The table below lists the lattice parameter c, Poisson's ratio and shear modulus of 8 crystals of space group Cm that contain selenium. All values were calculated with r2SCAN+D3(BJ) in VASP.

```
crystal	c (Å)	Poisson's ratio	shear modulus (GPa)
W3Se5S	6.7681	0.2190	37.5
Sb4TeSe5	7.0383	0.2384	20.9
Sb2Te2Se	7.2348	0.2383	19.1
In2SeS	4.6430	0.2524	18.4
Al3InSe4	6.5901	0.2497	17.7
Ga2SeS	5.2420	0.2393	17.0
AlInSe2	6.7035	0.2524	16.6
Al2SeS	5.4805	0.2477	14.5
```

The series Al2SeS 0.2477, Ga2SeS 0.2393, In2SeS 0.2524 shows no steady trend in the Poisson's ratio as one element moves down its group. Where the shear modulus is higher, the Poisson's ratio is mostly lower. The tendency does not hold for In2SeS and Al2SeS: In2SeS has the higher shear modulus, 18.4 GPa against 14.5 GPa, but a higher Poisson's ratio, 0.2524 against 0.2477.